For 11 crystals of space group Pm-3m, the maximum zone-centre phonon frequency without LO shift, elastic constant C12 and elastic constant C11 were calculated with PET-OMAD-S using UPET 0.3.1, and the results are collected in the following table.

```
crystal,"max. phonon at Γ, no LO shift (cm⁻¹)",C12 (GPa),C11 (GPa)
ZrW3N4,568.06,234.38,648.6
LaB6,1234.21,158.80,279.2
Lu3ZrSe4,199.82,21.95,191.3
ZrHf3N4,532.10,106.74,575.9
Lu3PbC,395.50,37.36,188.5
Lu3ZrTe4,153.23,12.90,146.1
Ti3AlGe,495.18,12.76,251.4
YB6,1352.14,75.96,359.0
Lu3ZrP4,298.41,22.79,217.7
Sc3GaPb,351.06,4.40,158.2
Sc3NbN4,553.90,94.50,499.8
```

Of all the entries, Lu3ZrTe4 shows the lowest maximum zone-centre phonon frequency without LO shift and YB6 the highest, with values of 153.23 cm⁻¹ and 1352.14 cm⁻¹ respectively. In general, the maximum zone-centre phonon frequency without LO shift is higher where the elastic constant C11 is higher, with some exceptions. Not every pair follows this rule. With 575.9 GPa against 279.2 GPa, ZrHf3N4 has a higher elastic constant C11 than LaB6, but its maximum zone-centre phonon frequency without LO shift is lower: 532.10 cm⁻¹ compared with 1234.21 cm⁻¹. The mean maximum zone-centre phonon frequency without LO shift is 261.74 cm⁻¹ among the 4 crystals that contain lutetium and 726.66 cm⁻¹ among those that do not.